# Calculated maximum zone-centre phonon frequency without LO shift, formation energy and minimum optical phonon frequency for crystals that contain bismuth

Below are the maximum zone-centre phonon frequency without LO shift, formation energy and minimum optical phonon frequency of 7 crystals that contain bismuth. We calculated them with PBE, using GPAW.

```
crystal,structure,"max. phonon at Γ, no LO shift (cm⁻¹)",formation energy (eV/atom),min. optical phonon at Γ (cm⁻¹)
Li2AgBi,Cmcm,344.54,-0.344,20.07
TaNbBi2,Imm2,202.89,0.414,77.88
YRuBi,half-Heusler,145.77,-0.277,107.17
Bi4PClO4,C2/m,465.28,-0.904,-31.69
Cs2RbBiF6,Fm-3m,441.35,-2.638,-70.82
Al2BiAs,P3m1,338.91,-0.139,44.63
NaBiBr2F2,P4mm,281.59,-1.740,-42.51
```

On the whole, a crystal with a higher formation energy also has a higher minimum optical phonon frequency. This is a tendency, not a law. TaNbBi2 is an exception. Its formation energy is higher than that of YRuBi (0.414 eV/atom against −0.277 eV/atom). Yet its minimum optical phonon frequency is lower: 77.88 cm⁻¹ against 107.17 cm⁻¹. TaNbBi2 has the highest formation energy in the table, at 0.414 eV/atom. Cs2RbBiF6 has the lowest formation energy, at −2.638 eV/atom.

A word on the signs. The table lists imaginary frequencies as negative numbers. Any such value shows that this form of the structure is not stable.